Density, lattice parameter a and formation energy of crystals of space group Pmmm that contain ruthenium

The table below lists the density, lattice parameter a and formation energy of 15 crystals of space group Pmmm that contain ruthenium, calculated with PET-OMat-S in UPET 0.3.1.

\begin{tabular}{lrrr}
\hline
crystal & density (g/cm³) & a (Å) & formation energy (eV/atom) \\
\hline
NiCuRu2 & 10.644 & 2.60 & 0.28 \\
NiRhRu2 & 11.460 & 2.66 & 0.12 \\
Fe2PdRu & 10.093 & 2.67 & 0.11 \\
CoRu7 & 11.822 & 2.68 & 0.14 \\
NiPtRu2 & 13.949 & 2.69 & 0.11 \\
Ru3W & 14.027 & 2.75 & 0.07 \\
Al3CoRu2 & 7.286 & 2.99 & -0.62 \\
Hf2RuSiN4 & 10.523 & 3.02 & -0.83 \\
Al3NiRu2 & 7.237 & 3.04 & -0.70 \\
Fe2Ni3Ru3 & 10.066 & 3.58 & 0.10 \\
TaCoAgRu & 12.726 & 3.60 & 0.07 \\
Ti2TaRuSi4 & 6.933 & 3.71 & -0.39 \\
NbCoNiRu & 9.814 & 3.72 & -0.19 \\
TaCoRhRu & 13.248 & 3.77 & -0.32 \\
NiIr2RuSi8 & 7.097 & 3.95 & -0.42 \\
\hline
\end{tabular}

In most cases, the crystals with the larger lattice parameter a showed the lower formation energy. The trend did not hold for NbCoNiRu and Hf2RuSiN4: NbCoNiRu had the larger lattice parameter a (3.72 Å, against 3.02 Å for Hf2RuSiN4), but its formation energy, -0.19 eV/atom, was higher than that of Hf2RuSiN4, -0.83 eV/atom. We saw the same kind of deviation for TaCoAgRu and Al3CoRu2. Here TaCoAgRu showed the larger lattice parameter a (3.60 Å, compared with 2.99 Å for Al3CoRu2), but the formation energy computed for TaCoAgRu, 0.07 eV/atom, was higher than the -0.62 eV/atom computed for Al3CoRu2.

These calculations said nothing about whether each crystal can be made. Some are known only on paper.